# Density of states at the Fermi level, density, formation energy and volume per atom across a set of crystals that contain boron

For 7 crystals that contain boron, the table gives the density of states at the Fermi level, density, formation energy and volume per atom obtained from r2SCAN calculations in the unnamed code.

```json
[
  {"crystal": "In2BSb2As (Imm2)", "DOS at the Fermi level (states/eV per atom)": 0.06, "density (g/cm³)": 5.80, "formation energy (eV/atom)": 0.1021, "volume per atom (Å³)": 26.65},
  {"crystal": "B2SbN (P3m1)", "DOS at the Fermi level (states/eV per atom)": 0.21, "density (g/cm³)": 5.41, "formation energy (eV/atom)": 0.7996, "volume per atom (Å³)": 12.08},
  {"crystal": "InBSbAs (R3m)", "DOS at the Fermi level (states/eV per atom)": 0.30, "density (g/cm³)": 6.12, "formation energy (eV/atom)": 0.1059, "volume per atom (Å³)": 21.85},
  {"crystal": "Ga2Ni6B (P-62m)", "DOS at the Fermi level (states/eV per atom)": 0.62, "density (g/cm³)": 8.76, "formation energy (eV/atom)": -0.2928, "volume per atom (Å³)": 10.58},
  {"crystal": "V4In2BO (P-3m1)", "DOS at the Fermi level (states/eV per atom)": 0.68, "density (g/cm³)": 6.88, "formation energy (eV/atom)": -0.5772, "volume per atom (Å³)": 13.88},
  {"crystal": "Ni6Pb2B (P-62m)", "DOS at the Fermi level (states/eV per atom)": 0.49, "density (g/cm³)": 10.87, "formation energy (eV/atom)": 0.0758, "volume per atom (Å³)": 13.19},
  {"crystal": "Hf4In2BO (P-3m1)", "DOS at the Fermi level (states/eV per atom)": 0.46, "density (g/cm³)": 11.24, "formation energy (eV/atom)": -0.8976, "volume per atom (Å³)": 17.93}
]
```

Where the formation energy is higher, the density is usually lower. Compare Ni6Pb2B and V4In2BO. Although the formation energy of Ni6Pb2B is higher (0.0758 eV/atom against -0.5772 eV/atom), its density (10.87 g/cm³) is higher than the 6.88 g/cm³ of V4In2BO. The 3 crystals that contain antimony have a mean formation energy of 0.3359 eV/atom, the others one of -0.4229 eV/atom. It remains open from calculations of this kind whether all these crystals can be made, since some exist only on paper.